This file covers 14 crystals that contain copper. Their densities of states near the Fermi level are results of calculations with PBE in FLEUR, not measured values. Prior to these calculations, all structures had been relaxed using r2SCAN. The mean atomic mass is not a calculated result. It follows directly from the chemical formula.

```
crystal     structure  mean atomic mass (u)  DOS within 0.2 eV of the Fermi level (states/eV per atom)
Al3Cu2Ir         Cmmm                    67                                                      0.248
Al2Cu5Pt         R-3m                    71                                                      0.265
CuAg2Sn          Pmm2                    99                                                      0.272
LaCu3Pt2       P6/mmm                   120                                                      0.282
LaYCu2Sb4        P4mm                   105                                                      0.297
InCu2Au2Sb       I4mm                   126                                                      0.311
Cu3Sb           Fm-3m                    78                                                      0.331
InCu2Au2Bi       I4mm                   141                                                      0.342
ScCu2          I4/mmm                    57                                                      0.399
Cu2Pb          I4/mmm                   111                                                      0.403
Cu2AgSn         P-6m2                    88                                                      0.415
Ta2CuRu          P4mm                   132                                                      0.477
BaCuRuAs2       I-4m2                    90                                                      0.715
Ti2CuRu          P4mm                    65                                                      0.962
```

Values of the density of states near the Fermi level lie between 0.248 states/eV per atom, for Al3Cu2Ir, and 0.962 states/eV per atom, for Ti2CuRu. The mean atomic mass does not follow the density of states near the Fermi level in any evident way within this set. A similar density of states near the Fermi level does not imply a similar mean atomic mass: ScCu2 (0.399 states/eV per atom, 57 u) and Cu2Pb (0.403 states/eV per atom, 111 u) are an example. Separating the 3 crystals that contain ruthenium from the others gives mean values of the density of states near the Fermi level of 0.718 states/eV per atom and 0.324 states/eV per atom, respectively.